The table below lists 7 crystals that contain tantalum with their density, volume per atom and density of states near the Fermi level, all calculated with PBE in VASP 6.6.1.

```
crystal     structure  density (g/cm³)  volume per atom (Å³)  DOS within 0.2 eV of the Fermi level (states/eV per atom)
Cs2TaBiS6       Fm-3m              4.9                  28.7                                                       0.80
ScTaGe2S6       Fm-3m              4.1                  22.9                                                       0.31
HfTa2VSi4        Pmm2              9.2                  15.9                                                       0.47
Li2ScTaRh4       R-3m              9.2                  14.6                                                       0.46
ZrTa4C5          Immm             12.6                  11.5                                                       0.28
Ta2MoCN2         Amm2             12.0                  11.5                                                       0.18
Ta3WN4           P2/m             15.1                  10.7                                                       0.35
```

The density ranges from 4.1 g/cm³ for ScTaGe2S6 up to 15.1 g/cm³ for Ta3WN4. There is a tendency for the density to be lower where the volume per atom is larger. The trend breaks for Cs2TaBiS6 and ScTaGe2S6. Although Cs2TaBiS6 has the larger volume per atom of the two (28.7 Å³ and 22.9 Å³), its density is higher, at 4.9 g/cm³ against 4.1 g/cm³. The larger volume per atom of Cs2TaBiS6 would lower its density, but its mean atomic mass is 85 u against 56 u for ScTaGe2S6. Density is the ratio of the two quantities, and the mass difference outweighs the volume difference.